This table contains 10 crystals of space group Cm. For each, the Young's modulus and longitudinal speed of sound were calculated with MACE-MPA-0 in MACE 0.3.16.

| crystal | Young's modulus (GPa) | longitudinal speed of sound (km/s) |
|---|---|---|
| Sc2SiGeO7 | 158 | 7.85 |
| FeCoNi2B4 | 307 | 7.43 |
| Y2SiGeO7 | 133 | 6.78 |
| CoNi2PdSi8 | 109 | 6.49 |
| Al4SbAsP2 | 89 | 6.18 |
| YGa5N6 | 130 | 5.85 |
| La2SiGeO7 | 85 | 5.53 |
| HfIn2GeO7 | 107 | 5.18 |
| AlGa2SbN2 | 53 | 3.80 |
| AlGa2InSe6 | 48 | 3.69 |

In the table, the Young's modulus of FeCoNi2B4 (307 GPa) is the highest, and that of AlGa2InSe6 (48 GPa) the lowest. The Young's modulus and the longitudinal speed of sound tend to rise together: where the Young's modulus is higher, the longitudinal speed of sound is mostly higher as well. FeCoNi2B4 and Sc2SiGeO7 depart from this tendency. The Young's modulus of FeCoNi2B4 is higher (307 GPa against 158 GPa), but its longitudinal speed of sound is lower (7.43 km/s against 7.85 km/s). A mean Young's modulus of 63 GPa is found for the 3 crystals that contain aluminium, compared with 147 GPa for the rest. Replacing one element by the next one down its group gives the series Sc2SiGeO7 158 GPa, Y2SiGeO7 133 GPa, La2SiGeO7 85 GPa. The Young's modulus decreases at each step.